Here are 15 sheets that contain tellurium with their mean nearest-neighbour distance, interlayer binding energy and layer spacing, all calculated with PET-MAD-S 1.6+D3(BJ) in UPET.

\begin{tabular}{lrrrr}
\hline
crystal & form & mean nearest-neighbour distance (Å) & binding energy of the two layers (J/m²) & layer spacing (Å) \\
\hline
Ga2TeSe & turned 180°, Se over Te & 2.497 & 0.165 & 8.951 \\
Bi2Te2S & parallel, Te over Te & 3.013 & 0.185 & 11.086 \\
BiSbTe2Se & parallel, Te over Te & 3.008 & 0.191 & 11.186 \\
Sc2Te2Se & turned 180°, Te over Se & 2.784 & 0.218 & 10.564 \\
As2Te2S & parallel, Te over Te & 2.757 & 0.220 & 10.493 \\
GaInTe2 & parallel, Te over Ga & 2.685 & 0.266 & 8.693 \\
InTe & turned 180°, Te over In & 2.815 & 0.290 & 8.890 \\
WTeSe & turned 180°, Te over Se & 2.603 & 0.299 & 7.440 \\
Bi2Te2Se & parallel, Te over Bi & 3.049 & 0.309 & 10.400 \\
BiSbTe3 & parallel, Te over a deeper Te & 3.052 & 0.337 & 10.572 \\
SbAsTeSe2 & turned 180°, Se over As & 2.772 & 0.357 & 9.672 \\
Sb2TeSe2 & parallel, Se over Se & 2.902 & 0.359 & 9.852 \\
ScSbTe3 & turned 180°, Te over Sb & 2.930 & 0.386 & 10.356 \\
ScSbTeSe2 & parallel, Te over Sb & 2.806 & 0.409 & 9.880 \\
MoTeSe & turned 180°, Se over Mo & 2.599 & 0.439 & 6.729 \\
\hline
\end{tabular}

Crystals with a larger mean nearest-neighbour distance mostly have a larger layer spacing as well, though not without exception. Compare InTe with As2Te2S. The mean nearest-neighbour distance is 2.815 Å for InTe and 2.757 Å for As2Te2S. The layer spacing is 8.890 Å and 10.493 Å. So InTe has the larger mean nearest-neighbour distance and yet the smaller layer spacing. Sb2TeSe2 and Sc2Te2Se break the trend too: Sb2TeSe2 has the larger mean nearest-neighbour distance (2.902 Å against 2.784 Å), yet its layer spacing of 9.852 Å is smaller than the 10.564 Å of Sc2Te2Se. Ga2TeSe has the smallest mean nearest-neighbour distance, 2.497 Å, and BiSbTe3 the largest, 3.052 Å.